The table below lists the elastic constant C13, Poisson's ratio and volume per atom of 13 crystals that contain tellurium, as calculated with PET-OMat-S in UPET.

| crystal | C13 (GPa) | Poisson's ratio | volume per atom (Å³) |
|---|---|---|---|
| GaAuTe2 (R-3m) | 44 | 0.31 | 25.091 |
| Al2TeS (R-3m) | 39 | 0.30 | 21.275 |
| Cd5TeSe2S2 (I-4m2) | 39 | 0.34 | 29.516 |
| Cu2HgGeTe4 (I-42m) | 38 | 0.32 | 29.564 |
| Be4HgTe5 (I-4) | 38 | 0.26 | 24.990 |
| Hg5Te4S (I4/mmm) | 27 | 0.34 | 28.035 |
| In2GeTe (I-42d) | 26 | 0.27 | 34.193 |
| Mg2Hg4Te3S3 (P3m1) | 25 | 0.34 | 30.482 |
| Cd5Te4Se (R3m) | 23 | 0.33 | 35.023 |
| Hg2TeSe (R3m) | 23 | 0.33 | 33.889 |
| CdSnTeS (P4/mmm) | 21 | 0.29 | 27.243 |
| CdTe (R3m) | 20 | 0.33 | 36.376 |
| SrCaTe2 (P4/mmm) | 14 | 0.25 | 35.511 |

Averaged over the 3 crystals that contain selenium, the Poisson's ratio is 0.33. For the remaining crystals the mean is 0.30. The values of elastic constant C13 and Poisson's ratio do not appear to be related in any systematic way here.